## Crystals of space group Cmc2_1: density and mean nearest-neighbour distance

Calculated data: density and mean nearest-neighbour distance of 11 crystals of space group Cmc2_1. Method: PBEsol. Program: GPAW 26.7.0. The column for mean atomic mass is not computed. It is taken from the chemical formula.

```
crystal   mean atomic mass (u)  density (g/cm³)  mean nearest-neighbour distance (Å)
Ba2PbBi2                 180.0             7.51                                3.250
BaSrCuP2                  70.1             4.43                                2.613
Ga4SbAs3                  78.2             5.34                                2.485
Al3Sb2P                   59.2             3.80                                2.472
Na2S3                     28.4             2.30                                2.417
SiGe                      50.4             3.62                                2.381
GaB2P3                    30.7             3.59                                2.025
Zn2CdO3                   48.5             6.18                                2.004
MgGeO2                    32.2             4.53                                1.944
ScAl2N3                   23.5             3.39                                1.926
NiO                       37.3             5.84                                1.907
```

- For density, the top value is 7.51 g/cm³, for Ba2PbBi2. The bottom value is 2.30 g/cm³, for Na2S3.
- Density and mean atomic mass tend to rise together. Where the density is higher, the mean atomic mass is mostly higher.
- Compare Zn2CdO3 with BaSrCuP2. Zn2CdO3 has the higher density (6.18 g/cm³ against 4.43 g/cm³), but its mean atomic mass is lower (48.5 u against 70.1 u).
- Density is mean atomic mass over volume per atom. BaSrCuP2 has the heavier atoms, but its volume per atom of 26.24 Å³ exceeds the 13.04 Å³ of Zn2CdO3 by enough to make it less dense.